The following table presents the bulk modulus, volume per atom and Poisson's ratio of 10 crystals that contain manganese, as calculated with SevenNet-l3i5 using SevenNet 0.13.0.

```
crystal             bulk modulus (GPa)  volume per atom (Å³)  Poisson's ratio
MnCoNi2B4 (Pm)                     279                   8.1            0.352
Mn2Ni9Pt (Cmmm)                    178                  11.4            0.328
MnCo9Pt2 (P-3m1)                   184                  11.6            0.287
MnFe2Ni7Pd2 (Pmm2)                 168                  12.0            0.336
Mn3AlNi4 (Im-3m)                   162                  12.3            0.389
MnFeNi3Pt3 (P4mm)                  268                  13.2            0.379
MnCoPd3Pt3 (Pmm2)                  190                  15.0            0.326
Hf2MnCo (I4mm)                     169                  15.7            0.429
MnCrSb2 (Pnnm)                      70                  20.0            0.294
MnCdTe2 (R3m)                       38                  34.1            0.366
```

The values of the Poisson's ratio span the interval between 0.287, found for MnCo9Pt2, and 0.429, found for Hf2MnCo. No evident connection between the volume per atom and the Poisson's ratio can be discerned in these data.

It should be recognized that such calculations cannot determine whether every crystal listed can actually be prepared. Several are known only from theory.